For 11 crystals of space group P2/m, Quantum ESPRESSO 7.5 calculations at the PBEsol level give the density of states near the Fermi level and density shown below.

| crystal | DOS within 0.2 eV of the Fermi level (states/eV per atom) | density (g/cm³) |
|---|---|---|
| ScNb3 | 1.33 | 7.3 |
| Mn2CoNi | 1.60 | 9.3 |
| ZrWMo2N4 | 0.44 | 10.5 |
| HfTiMo2N4 | 0.33 | 9.7 |
| TiTa2VC4 | 0.39 | 10.4 |
| NiIrRu2 | 1.21 | 14.6 |
| ZrWTe2Se2 | 0.62 | 8.0 |
| LiScNbS4 | 0.32 | 3.5 |
| FeCoPd2 | 0.94 | 10.4 |
| ZrHfCN | 0.25 | 10.2 |
| PtSnSe4 | 0.37 | 7.4 |

Density of states near the Fermi level and density are not clearly related in these data. Density ranges from 3.5 g/cm³ for LiScNbS4 to 14.6 g/cm³ for NiIrRu2.